## Minimum direct gap and electron affinity for a set of films that contain sulfur

The table below lists the minimum direct gap and electron affinity of 14 films that contain sulfur, as calculated with LDA in SIESTA.

```
crystal	crystal structure	film	minimum direct gap (eV)	electron affinity (eV)
CaMgS2(10-10)	R-3m	5.6 Å	2.11	2.42
NaAlSeS(11-20)	R3m	5.4 Å	1.59	2.97
K2SCl2O5(010)	–	11 Å, S at the surface	3.35	3.00
HfSO(001)	P2_13	8.4 Å	2.36	3.18
Mg4Se3S(11-20)	R3m	6.2 Å	2.73	3.32
Al2S3(10-10)	R-3c	3.5 Å	2.95	3.36
Pb2SeS(110)	P4/mmm	11.9 Å	0.96	3.56
Zn2SeS(11-20)	R3m	5.9 Å	2.45	3.64
SrCu2S2(101)	I4/mmm	10.7 Å	0.74	3.84
ZnCd2Te2S(010)	Imm2	6.5 Å	1.03	4.15
Pb2TeS(010)	–	8 Å, S at the surface	0.58	4.49
In2SiS(11-20)	R3m	8.5 Å	0.39	4.51
CdS(110)	zinc blende	18.5 Å	1.47	4.58
GaInTeS(100)	Pmn2_1	6.1 Å	0.28	4.88
```

Among these crystals, GaInTeS(100) has the largest electron affinity and CaMgS2(10-10) the smallest. The minimum direct gap and the electron affinity tend to move in opposite directions: where the minimum direct gap is larger, the electron affinity is mostly smaller. The tendency does not hold in every case. Compare Al2S3(10-10) and CaMgS2(10-10): the former has the larger minimum direct gap (2.95 eV against 2.11 eV), but its electron affinity is larger (3.36 eV against 2.42 eV). If we separate the 3 crystals that contain tellurium from the rest, we find a mean electron affinity of 4.51 eV for them and of 3.49 eV for the others.